Table of orbital moment of the most magnetic element, formation energy and degree of spin polarisation near the Fermi level: crystals that contain manganese

We calculated the orbital moment of the most magnetic element, formation energy and degree of spin polarisation near the Fermi level of 11 crystals that contain manganese with PBEsol, using VASP 6.6.1. The results are collected in the table.

```
crystal    structure  orbital moment of the most magnetic element (μB)  formation energy (eV/atom)  degree of spin polarisation (%)
Mn3CdGe2      P6/mmm                                            0.0136                       0.071                               38
Mn3ZnGe2      P6/mmm                                            0.0091                       0.027                                7
MnCrGe      P6_3/mmc                                            0.0269                       0.025                                8
MnAu2Sn      Heusler                                           −0.0065                      −0.001                               37
Mn3Ge2Pb      P6/mmm                                            0.0197                      −0.021                               25
Mn3Ge     Cu3Au type                                            0.0131                      −0.073                               62
MnNiSn      P6_3/mmc                                            0.0117                      −0.105                               35
Mn3GaCo4      P4/mmm                                            0.0150                      −0.117                               93
MnPtGe      P6_3/mmc                                            0.0071                      −0.280                               25
Mn4Al5Co      P4/mmm                                            0.0298                      −0.321                               28
MnNiSi      P6_3/mmc                                            0.0107                      −0.489                                8
```

The orbital moment of the most magnetic element ranges from −0.0065 μB for MnAu2Sn to 0.0298 μB for Mn4Al5Co. Knowing the orbital moment of the most magnetic element of a crystal in this table tells little about its degree of spin polarisation near the Fermi level.